Below are the Fermi velocity and lattice parameter a for 8 crystals of the CsCl type. All values are my own calculations, done with PBEsol in GPAW.

```json
[
  {"crystal": "CeTe", "mean Fermi velocity (×10⁵ m/s)": 1.017, "a (Å)": 3.79},
  {"crystal": "ZrIr", "mean Fermi velocity (×10⁵ m/s)": 6.075, "a (Å)": 3.26},
  {"crystal": "ZrOs", "mean Fermi velocity (×10⁵ m/s)": 9.386, "a (Å)": 3.24},
  {"crystal": "NiSn", "mean Fermi velocity (×10⁵ m/s)": 6.000, "a (Å)": 3.15},
  {"crystal": "TiW", "mean Fermi velocity (×10⁵ m/s)": 4.599, "a (Å)": 3.14},
  {"crystal": "TiRh", "mean Fermi velocity (×10⁵ m/s)": 3.509, "a (Å)": 3.08},
  {"crystal": "GaCu", "mean Fermi velocity (×10⁵ m/s)": 10.510, "a (Å)": 3.01},
  {"crystal": "NiAg", "mean Fermi velocity (×10⁵ m/s)": 2.339, "a (Å)": 3.00}
]
```

CeTe has the largest lattice parameter a in the table, 3.79 Å, and NiAg has the smallest lattice parameter a, 3.00 Å. In this set, knowing the Fermi velocity of a crystal tells me little about its lattice parameter a.